This table lists 6 point defects in crystals that contain sulfur together with their change in volume per atom, density of states near the Fermi level and distance to the site's neighbours, each computed with PBE as implemented in the unnamed plane-wave code.

<table>
<tr><th>crystal</th><th>crystal structure</th><th>defect</th><th>change in volume (%)</th><th>DOS within 0.4 eV of the Fermi level (states/eV per atom)</th><th>mean distance to neighbours (Å)</th></tr>
<tr><td>In2Ni3S2</td><td>R-3m</td><td>Ga-doped, cell of 28 atoms</td><td>-1.3</td><td>0.497</td><td>2.6444</td></tr>
<tr><td>Co2NiS4</td><td>I4_1/amd</td><td>Si-doped, cell of 28 atoms</td><td>1.3</td><td>0.575</td><td>2.2981</td></tr>
<tr><td>FeCu2GeS4</td><td>I-42m</td><td>Al-doped, cell of 32 atoms</td><td>-0.2</td><td>0.358</td><td>2.2834</td></tr>
<tr><td>V2In2S3O3</td><td>C2</td><td>11.1% Cl</td><td>1.7</td><td>0.359</td><td>2.8090</td></tr>
<tr><td>TaPbS2</td><td>P6_3/mmc</td><td>25% Ga</td><td>-2.2</td><td>0.352</td><td>2.7845</td></tr>
<tr><td>Ni3S2</td><td>R32</td><td>25% Cl, −3% biaxial strain in the (0001) plane</td><td>2.4</td><td>0.649</td><td>2.3409</td></tr>
</table>

The largest change in volume per atom in the table belongs to Ni3S2 with 25% Cl (2.4 %), and the smallest to TaPbS2 with 25% Ga (-2.2 %). On the whole, the data show a positive tendency, with a larger change in volume per atom mostly found alongside a higher density of states near the Fermi level. One exception is Ga-doped In2Ni3S2 relative to Al-doped FeCu2GeS4. The density of states near the Fermi level is 0.497 states/eV per atom for Ga-doped In2Ni3S2 and 0.358 states/eV per atom for Al-doped FeCu2GeS4, but the change in volume per atom of Ga-doped In2Ni3S2, -1.3 %, is smaller than the -0.2 % of Al-doped FeCu2GeS4.